# Calculated band gap, electron affinity and ionisation energy across sheets that contain sulfur

Calculations with r2SCAN+rVV10 in VASP supply the band gap, electron affinity and ionisation energy of 12 sheets that contain sulfur, which the following table sets side by side. Before these calculations, r2SCAN relaxes the crystal structures.

| crystal | band gap (eV) | electron affinity (eV) | ionisation energy (eV) |
|---|---|---|---|
| Hf3Te2Se3S | 0.386 | 4.8 | 5.15 |
| Zr3Te2Se3S | 0.306 | 4.9 | 5.25 |
| TiSnS4 | 0.378 | 6.4 | 6.74 |
| Hf2Se3S | 1.137 | 5.0 | 6.10 |
| Ga2InSe2S | 2.238 | 3.9 | 6.12 |
| Zr2TeSe2S | 0.380 | 5.0 | 5.40 |
| Mo2SeS3 | 1.674 | 4.3 | 5.97 |
| HfSn3S8 | 1.177 | 5.8 | 6.97 |
| ZrS2 | 1.567 | 5.2 | 6.81 |
| W2SeS3 | 1.846 | 3.9 | 5.78 |
| ZrTiSn2S8 | 0.479 | 6.3 | 6.81 |
| HfPtS4 | 1.146 | 5.3 | 6.43 |

Among the crystals, 3 contain tin. Their mean electron affinity is 6.2 eV, against 4.7 eV for all the others. Crystals with a larger electron affinity mostly have a higher ionisation energy as well. Compare Zr2TeSe2S with Ga2InSe2S. The electron affinity is larger for Zr2TeSe2S, 5.0 eV against 3.9 eV, and still the ionisation energy of Zr2TeSe2S is lower: 5.40 eV against 6.12 eV. A further counterexample comes from Hf3Te2Se3S and W2SeS3. Hf3Te2Se3S carries the larger electron affinity (4.8 eV against 3.9 eV), and still its ionisation energy comes out lower, at 5.15 eV compared with 5.78 eV for W2SeS3.